### Results for films with (10-10) faces that contain palladium: density of states near the Fermi level and maximum atomic spin moment

This section turns to 6 films with (10-10) faces that contain palladium, whose density of states near the Fermi level and maximum atomic spin moment were computed with PBE as implemented in VASP 6.6.1 and are listed in the table that follows.

| crystal | crystal structure | film | DOS within 0.2 eV of the Fermi level (states/eV per atom) | max. spin moment of an atom (μB) |
|---|---|---|---|---|
| FePd(10-10) | R-3m | 6.3 Å | 0.86 | 3.039 |
| CoPd(10-10) | R-3m | 6.2 Å | 1.24 | 1.985 |
| Co2Pd(10-10) | P6_3/mmc | 3.6 Å | 1.48 | 2.032 |
| Ni2Pd(10-10) | CdI2 type | 9.1 Å | 1.63 | 0.822 |
| NiPd(10-10) | R-3m | 4.7 Å | 1.70 | 0.910 |
| NiPd5(10-10) | P-3m1 | 7.2 Å | 1.86 | 0.925 |

The largest maximum atomic spin moment in the table is found for FePd(10-10), namely 3.039 μB, and the smallest for Ni2Pd(10-10), namely 0.822 μB. The maximum atomic spin moment and the density of states near the Fermi level tend to run in opposite directions here: a larger maximum atomic spin moment usually goes together with a lower density of states near the Fermi level.

An exception can be seen in NiPd5(10-10) compared with Ni2Pd(10-10), since NiPd5(10-10) has a larger maximum atomic spin moment (0.925 μB as opposed to 0.822 μB) but a higher density of states near the Fermi level (1.86 states/eV per atom as opposed to 1.63 states/eV per atom). The 3 crystals that contain nickel have a mean maximum atomic spin moment of 0.886 μB, while the remaining ones have a mean of 2.352 μB.